Results for films that contain vanadium: surface energy, work function, net spin moment per atom and density of states near the Fermi level

This entry records the surface energy, work function, net spin moment per atom and density of states near the Fermi level of 8 films that contain vanadium. The values came from PBEsol calculations run in Quantum ESPRESSO.

```
crystal       crystal structure    film  surface energy (J/m²)  work function (eV)  net moment per atom (μB)  DOS within 0.2 eV of the Fermi level (states/eV per atom)
VO2(110)               P4_2/mnm   6.4 Å                    0.4                5.26                     0.325                                                        0.4
HfVO4(010)                 Cmmm   6.6 Å                    0.5                5.04                     0.167                                                        0.3
VInO3(001)                 Pnma  10.4 Å                    0.9                3.93                     0.300                                                        0.4
NbVO4(100)              P-42_1m   9.4 Å                    1.1                5.25                     0.333                                                        0.4
Zr2VN3(010)                Immm   8.9 Å                    1.4                2.65                     0.002                                                        0.5
VAlO3(0001)                 R-3  18.2 Å                    1.7                3.45                     0.400                                                        0.7
VPtSi(10-10)           P6_3/mmc   7.3 Å                    1.9                5.04                     0.003                                                        0.9
VPd3(100)                I4/mmm   5.7 Å                    2.3                4.71                     0.401                                                        1.1
```

At the top of the range for surface energy stood VPd3(100) with 2.3 J/m², and at the bottom stood VO2(110) with 0.4 J/m². The table showed a tendency for the surface energy to be higher in crystals whose density of states near the Fermi level was higher.

VO2(110) and HfVO4(010) were one exception. Although VO2(110) had the higher density of states near the Fermi level (0.4 states/eV per atom, against 0.3 states/eV per atom for HfVO4(010)), its surface energy of 0.4 J/m² was lower than the 0.5 J/m² of HfVO4(010). For the 5 crystals that contain oxygen, the mean surface energy came to 0.9 J/m². For the remaining crystals it came to 1.9 J/m².